We calculated the band gap, volume per atom and formation energy of 10 crystals that contain fluorine with PBEsol, using VASP 6.6.1. The results are shown in the table below. We should keep in mind that the mean atomic mass is not a calculated result. It is simply read off from the formula.

```
crystal,structure,mean atomic mass (u),band gap (eV),volume per atom (Å³),formation energy (eV/atom)
K2PtF4,I4/mmm,49.90,0.00,17.8,-1.90
MnCrF4,Cmmm,30.49,0.00,12.5,-2.18
KPtF3,cubic perovskite,58.23,0.00,15.9,-1.55
TaPF,Cmmm,76.97,0.00,15.9,-1.05
Cr2NClF2,Pmmm,31.91,0.00,12.1,-1.40
InF3,Fm-3m,42.95,0.49,9.8,-2.01
AlCuF4,Cmmm,27.75,0.53,12.0,-2.56
GeF2,P4_12_12,36.88,3.86,15.9,-2.08
YF3,Fm-3m,36.48,5.81,10.4,-3.88
YScF6,Fm-3m,30.98,6.81,18.2,-4.05
```

As a rule, crystals with a higher formation energy have a smaller band gap, though the rule does not hold in every case. InF3 does not follow this pattern. Its formation energy of -2.01 eV/atom is higher than the -2.18 eV/atom of MnCrF4, yet its band gap, 0.49 eV, is larger than that of MnCrF4 (0.00 eV).